# Results for crystals that contain carbon: density and volume per atom

For 8 crystals that contain carbon, the table gives the density and volume per atom as we calculate them with SevenNet-l3i5, using SevenNet. The column of mean atomic masses needs no calculation, since the formula fixes it.

| crystal | density (g/cm³) | volume per atom (Å³) | mean atomic mass (u) |
|---|---|---|---|
| Si3C3N8 (Pm) | 3.3 | 8.418 | 16.6 |
| SnH5CI3N2 (Amm2) | 3.4 | 21.874 | 45.4 |
| Cr2GeC (P6_3/mmc) | 7.0 | 11.255 | 47.2 |
| HfAl2CN2 (I4/mmm) | 7.4 | 10.200 | 45.4 |
| Pd2BC2 (I4/mmm) | 7.5 | 10.968 | 49.5 |
| ZrTaC (P3m1) | 10.1 | 15.621 | 94.7 |
| HfNbCN (R3m) | 10.6 | 11.669 | 74.4 |
| NbWC2 (P-6m2) | 11.3 | 11.045 | 75.2 |

Sorting the rows by density shows that the mean atomic mass mostly grows along with it, so a higher density tends to mean a higher mean atomic mass. HfAl2CN2 and Cr2GeC go against this tendency. The density of HfAl2CN2 is higher (7.4 g/cm³ against 7.0 g/cm³), yet its mean atomic mass is lower (45.4 u against 47.2 u).

Although the atoms of Cr2GeC are heavier, it is the less dense of the two because they take up more room, with a volume per atom of 11.255 Å³ against 10.200 Å³ for HfAl2CN2. The density is highest for NbWC2, at 11.3 g/cm³, and lowest for Si3C3N8, at 3.3 g/cm³.